**Computed density and volume per atom for crystals of space group P-3m1 that contain chlorine**

For 12 crystals of space group P-3m1 that contain chlorine we calculated the density and volume per atom with PBE, using VASP 6.6.1. The results are collected in the table below. The column for mean atomic mass requires no calculation, since it is fixed by the formula of each crystal.

\begin{tabular}{lrrr}
\hline
crystal & density (g/cm³) & volume per atom (Å³) & mean atomic mass (u) \\
\hline
LiCl & 2.02 & 17.44 & 21.20 \\
CCl2F2 & 2.70 & 14.89 & 24.18 \\
Na3Cl2 & 1.70 & 27.32 & 27.97 \\
Mn2Cl3 & 3.20 & 22.47 & 43.25 \\
KZr2Cl6 & 3.21 & 24.93 & 48.25 \\
Zn3Cl2 & 4.01 & 22.09 & 53.41 \\
Ge2Cl & 3.45 & 28.99 & 60.24 \\
AgCl & 5.38 & 22.10 & 71.66 \\
Nd2ScCl2 & 4.50 & 29.83 & 80.87 \\
RbLa2Cl2 & 3.26 & 44.18 & 86.84 \\
Nd2Y2Cl & 5.34 & 31.22 & 100.35 \\
Tl3ICl2 & 5.91 & 38.01 & 135.16 \\
\hline
\end{tabular}

RbLa2Cl2 shows the largest volume per atom (44.18 Å³) and CCl2F2 the smallest (14.89 Å³). Broadly speaking, the volume per atom follows the mean atomic mass: where one is higher, the other is usually larger. Zn3Cl2 and Na3Cl2 depart from this pattern: with 53.41 u against 27.97 u, Zn3Cl2 has the higher mean atomic mass, yet its volume per atom of 22.09 Å³ is smaller than the 27.32 Å³ found for Na3Cl2.

Calculations with PBE typically overestimate volumes by a small amount and therefore underestimate densities slightly.